None of the values below were measured. The gap between filled and empty levels and maximum atomic spin moment of these 11 point defects in crystals that contain oxygen were calculated with r2SCAN+D3(BJ) in VASP. The atoms sit where a prior relaxation with PBEsol placed them.

```
crystal    crystal structure                                                               defect  gap between filled and empty levels (eV)  max. spin moment of an atom (μB)
Li2O                    R-3m  Zn-doped, +1.6% biaxial strain in the (111) plane, cell of 24 atoms                                       0.0                              0.19
BaO2                  I4/mmm                                           Lu-doped, cell of 24 atoms                                       1.6                              0.48
Ga2O3                   R-3c                                           Zn-doped, cell of 40 atoms                                       0.0                              0.11
Cu2O                   Pn-3m                                            P-doped, cell of 24 atoms                                       0.0                              0.06
KBe2BO3F2                R32                                          K vacancy, cell of 35 atoms                                       0.0                              0.12
Al2GaInO6                 Cm                           Al vacancy (4-fold site), cell of 29 atoms                                       0.3                              0.55
MgZn4O5                   Cm                           Zn vacancy (site 3 of 4), cell of 29 atoms                                       0.0                              0.27
BaSb2O6                P-31m                                         Sb vacancy, cell of 26 atoms                                       0.8                              0.63
GeSn3O8                 Immm                                            N-doped, cell of 24 atoms                                       1.5                              0.62
GeO2                  P3_121                                                              16.7% N                                       1.8                              0.62
SiO2                      C2                                           As-doped, cell of 24 atoms                                       1.7                              0.41
```

- The Sb vacancy in BaSb2O6 tops the list for maximum atomic spin moment with 0.63 μB, while P-doped Cu2O comes last with 0.06 μB.
- As a rule, gap between filled and empty levels and maximum atomic spin moment rise together in this table.
- As-doped SiO2 and the Sb vacancy in BaSb2O6 go against this tendency. As-doped SiO2 has the larger gap between filled and empty levels (1.7 eV against 0.8 eV), yet its maximum atomic spin moment is smaller than that of the Sb vacancy in BaSb2O6: 0.41 μB compared with 0.63 μB.